# Computed density and mean nearest-neighbour distance across crystals of space group Pmma that contain nitrogen

For 8 crystals of space group Pmma that contain nitrogen we calculated the density and mean nearest-neighbour distance with r2SCAN in VASP, and the results are in the table below. The mean atomic mass in the table comes straight from the formula, not from the calculations. Calculations like these don't tell us whether all of these crystals can actually be made, and some of them exist only on paper.

```json
[
  {"crystal": "TaMoN2", "density (g/cm³)": 12.2, "mean nearest-neighbour distance (Å)": 2.1863, "mean atomic mass (u)": 76},
  {"crystal": "ZrWN2", "density (g/cm³)": 11.3, "mean nearest-neighbour distance (Å)": 2.2198, "mean atomic mass (u)": 76},
  {"crystal": "NbMoN2", "density (g/cm³)": 8.7, "mean nearest-neighbour distance (Å)": 2.2001, "mean atomic mass (u)": 54},
  {"crystal": "VMoN2", "density (g/cm³)": 7.8, "mean nearest-neighbour distance (Å)": 2.1027, "mean atomic mass (u)": 44},
  {"crystal": "ZrNbN2", "density (g/cm³)": 7.8, "mean nearest-neighbour distance (Å)": 2.2494, "mean atomic mass (u)": 53},
  {"crystal": "YHfNO2", "density (g/cm³)": 7.7, "mean nearest-neighbour distance (Å)": 2.0864, "mean atomic mass (u)": 63},
  {"crystal": "LaTiNO2", "density (g/cm³)": 6.3, "mean nearest-neighbour distance (Å)": 2.0822, "mean atomic mass (u)": 47},
  {"crystal": "YZrNO2", "density (g/cm³)": 5.4, "mean nearest-neighbour distance (Å)": 2.0982, "mean atomic mass (u)": 45}
]
```

On the whole, the mean nearest-neighbour distance and the density go up together: a larger mean nearest-neighbour distance tends to come with a higher density. ZrNbN2 and TaMoN2 go the other way. Although the mean nearest-neighbour distance of ZrNbN2 (2.2494 Å) is larger than that of TaMoN2 (2.1863 Å), the density of ZrNbN2 (7.8 g/cm³) is lower than that of TaMoN2 (12.2 g/cm³). In terms of mean nearest-neighbour distance, LaTiNO2 sits at the low end with 2.0822 Å and ZrNbN2 at the high end with 2.2494 Å.